## Crystals that contain sulfur: formation energy and volume per atom

The table below lists the formation energy and volume per atom of 11 crystals that contain sulfur, all of which were calculated with r2SCAN+D3(BJ) in the unnamed code.

```
crystal,formation energy (eV/atom),volume per atom (Å³)
AsH2C8SF3 (P-1),-0.315,12.54
H2C9S2I2N2 (P-1),0.124,16.01
CuAu2PS4 (I-4),-0.163,19.21
TeH2C6S2I2 (P-1),0.234,19.83
Nb2TeS3 (Pmn2_1),-1.087,21.58
WSnS4 (Imma),-0.574,22.18
SbS2 (C2/m),-0.315,23.21
Sn4SeS7 (P3m1),-0.577,23.45
Hf3SnSe2S6 (C2/m),-1.451,23.53
Mg6Se5S (R3),-1.505,25.23
InSbS (C2/m),-0.476,29.56
```

The two ends of the range of volume per atom are InSbS, with the largest volume per atom of 29.56 Å³, and AsH2C8SF3, with the smallest volume per atom of 12.54 Å³. There is a tendency in the table for a larger volume per atom to go together with a lower formation energy, even if not every crystal fits it. TeH2C6S2I2 does not follow this trend, however: its volume per atom is larger than that of AsH2C8SF3 (19.83 Å³ against 12.54 Å³), yet its formation energy, 0.234 eV/atom, is higher than the -0.315 eV/atom of AsH2C8SF3.